Table: band gap and formation energy of crystals that contain chlorine

This table holds the calculated band gap and formation energy of 11 crystals that contain chlorine. The calculations were done in SIESTA 5.4.2 at the optB88-vdW level. The mean atomic mass is taken from the formula of each crystal rather than from the calculations.

```
crystal        structure  mean atomic mass (u)  band gap (eV)  formation energy (eV/atom)
ZnCl2          CdI2 type                    45          4.186                     -1.3580
HfCl4               P2/c                    64          3.756                     -2.2158
ZrCl4               P2/c                    47          3.367                     -2.2121
CdCl2          CdI2 type                    61          3.360                     -1.3556
GeICl               Pnma                    78          2.443                     -1.0755
SnICl               Pnma                    94          2.260                     -1.3216
SiSnPb2Cl12           C2                    62          1.821                     -1.2767
InCuCl4             C2/m                    53          0.420                     -1.0581
Cs2AgAuBr3Cl3       Fmm2                    92          0.000                     -1.4561
SnPbCl6             Pmma                    67          0.000                     -1.0068
MnPbCl6             Pmma                    59          0.000                     -1.0239
```

Looking at the formation energy column, the values range from -2.2158 eV/atom for HfCl4 up to -1.0068 eV/atom for SnPbCl6. On the whole, a higher formation energy tends to come with a smaller band gap.

GeICl and Cs2AgAuBr3Cl3 go against this tendency. With a formation energy of -1.0755 eV/atom, GeICl is above Cs2AgAuBr3Cl3 (-1.4561 eV/atom), while the band gap of GeICl, 2.443 eV, is larger than that of Cs2AgAuBr3Cl3, 0.000 eV. Averaged over the 3 crystals that contain lead, the formation energy is -1.1025 eV/atom. For the remaining crystals the mean is -1.5066 eV/atom. GeICl has a formation energy of -1.0755 eV/atom and InCuCl4 one of -1.0581 eV/atom, nearly the same. The band gap, however, comes out as 2.443 eV for GeICl and 0.420 eV for InCuCl4.